Here are 9 crystals that contain aluminium with their effective electron mass, band gap and mean nearest-neighbour distance. These values come from rev-vdW-DF2 calculations run in CP2K 2026.2.

| crystal | structure | electron mass (mₑ) | band gap (eV) | mean nearest-neighbour distance (Å) |
|---|---|---|---|---|
| Al3In2Sb5 | Imm2 | 0.03 | 0.3 | 2.723 |
| AlGa2AsN2 | C222_1 | 0.09 | 0.7 | 2.053 |
| AlGaCdS4 | I-4 | 0.23 | 2.3 | 2.319 |
| AlGaIn2Te4 | P3m1 | 0.27 | 0.4 | 2.732 |
| Al3SbAs2 | Imm2 | 0.34 | 1.2 | 2.514 |
| Al2GaN3 | I4/mmm | 0.46 | 2.3 | 2.037 |
| Sc6Al3GaIn2N12 | P-1 | 0.48 | 1.4 | 2.166 |
| Nb3AlGa2N8 | Pm | 1.02 | 1.5 | 1.933 |
| Nb3Al2GaN8 | Pm | 1.03 | 1.6 | 1.916 |

Of all the entries, Al3In2Sb5 has the smallest effective electron mass (0.03 mₑ), while Nb3Al2GaN8 has the largest (1.03 mₑ). Looking down the columns, crystals with a larger effective electron mass usually show a smaller mean nearest-neighbour distance. Compare Al3SbAs2 with AlGa2AsN2. Although Al3SbAs2 has the larger effective electron mass, 0.34 mₑ against 0.09 mₑ, its mean nearest-neighbour distance of 2.514 Å is larger than that of AlGa2AsN2, 2.053 Å.